**Calculation record: density of states near the Fermi level and change in volume per atom of point defects in crystals that contain niobium**

For 18 point defects in crystals that contain niobium, the density of states near the Fermi level and change in volume per atom were calculated with LDA, using VASP, and are listed below.

| crystal | crystal structure | defect | DOS within 0.4 eV of the Fermi level (states/eV per atom) | change in volume (%) |
|---|---|---|---|---|
| Nb | bcc | 12.5% Mn | 1.10 | -5.3 |
| NbRu3 | Cu3Au type | 16.7% Co | 1.07 | -2.9 |
| NbWSe2S2 | P-6m2 | 25% As | 0.41 | -0.9 |
| TiTaNbC3 | P3m1 | Mo-doped, cell of 24 atoms | 0.34 | -0.7 |
| TaNb3CN3 | P4mm | Ti-doped, cell of 32 atoms | 0.41 | -0.7 |
| TaNbC2 | P-6m2 | W-doped, cell of 36 atoms | 0.70 | -0.5 |
| TaNbAsP | Imm2 | 20% Ti | 0.29 | -0.4 |
| TiNbCN | P3m1 | Mo-doped, cell of 36 atoms | 0.35 | 0.1 |
| TaNbVN3 | P3m1 | O-doped, cell of 24 atoms | 0.15 | 0.2 |
| NbSi2C3 | P3m1 | 5.56% B | 0.29 | 0.5 |
| Ti3NbN4 | R-3m | Hf-doped, cell of 32 atoms | 0.39 | 0.6 |
| NbMoN2 | Pmm2 | 25% C | 0.25 | 1.0 |
| HfNbCN | R3m | B-doped, cell of 28 atoms | 0.30 | 1.0 |
| NbAl3 | I4/mmm | Zr-doped, cell of 36 atoms | 0.19 | 1.1 |
| Nb6C5 | C2/m | 20% B | 0.27 | 1.4 |
| Nb5MoN6 | P-6m2 | 5% Bi | 0.30 | 1.9 |
| HfNbN2 | P-3m1 | Bi-doped, cell of 32 atoms | 0.26 | 3.1 |
| NbW2C2N | P3m1 | S-doped, cell of 24 atoms | 0.18 | 3.4 |

Ordering the crystals by density of states near the Fermi level shows that the change in volume per atom is generally smaller where the density of states near the Fermi level is higher. The tendency does not hold for Nb5MoN6 with 5% Bi compared with O-doped TaNbVN3. Although the density of states near the Fermi level of Nb5MoN6 with 5% Bi is higher, at 0.30 states/eV per atom against 0.15 states/eV per atom, its change in volume per atom of 1.9 % is larger than the 0.2 % of O-doped TaNbVN3. Likewise, Hf-doped Ti3NbN4 has a higher density of states near the Fermi level than TaNbAsP with 20% Ti (0.39 states/eV per atom against 0.29 states/eV per atom) and still shows a larger change in volume per atom (0.6 % against -0.4 %). In the table, the density of states near the Fermi level of Nb with 12.5% Mn (1.10 states/eV per atom) is the highest, and that of O-doped TaNbVN3 (0.15 states/eV per atom) the lowest.